### Results for crystals that contain nitrogen: density and volume per atom

The following table contains calculated density and volume per atom for 11 crystals that contain nitrogen. The calculations were done with CHGNet 0.3.0 in the chgnet package. Note on the mean atomic mass: it follows from the formula and does not depend on the calculations. Some of the crystals considered here exist only on paper, and these calculations do not establish whether they can be made.

| crystal | structure | density (g/cm³) | volume per atom (Å³) | mean atomic mass (u) |
|---|---|---|---|---|
| LaTaN2F2 | Cmc2_1 | 7.019 | 15.2 | 64 |
| AlGaIn2N4 | P3m1 | 5.870 | 13.5 | 48 |
| Zr3CN2 | Immm | 6.919 | 12.5 | 52 |
| Hf2CN | Pm | 13.105 | 12.1 | 96 |
| GaAlN2 | R3m | 4.641 | 11.2 | 31 |
| NbWCN | Cm | 11.500 | 10.9 | 76 |
| HfTi2Ta3N6 | Pmm2 | 11.802 | 10.6 | 75 |
| ZrTi2N3 | C2/m | 6.023 | 10.5 | 38 |
| HfTiCrN3 | I4mm | 8.751 | 10.1 | 53 |
| TiVCN | P4/mmm | 5.492 | 9.4 | 31 |
| GaAlN2 | P4/mmm | 5.644 | 9.2 | 31 |

There is a general tendency for the mean atomic mass to be higher when the density is higher. For HfTi2Ta3N6 and NbWCN, the trend is reversed: HfTi2Ta3N6 has the higher density of the two (11.802 g/cm³ and 11.500 g/cm³), but the mean atomic mass of HfTi2Ta3N6 (75 u) is lower than that of NbWCN (76 u). Mean atomic mass in u, divided by volume per atom in Å³ and multiplied by 1.6605, gives the density in g/cm³. The 3 crystals that contain hafnium have a mean density of 11.219 g/cm³, compared with 6.638 g/cm³ for the others. The density ranges from 4.641 g/cm³ for GaAlN2 (R3m) to 13.105 g/cm³ for Hf2CN.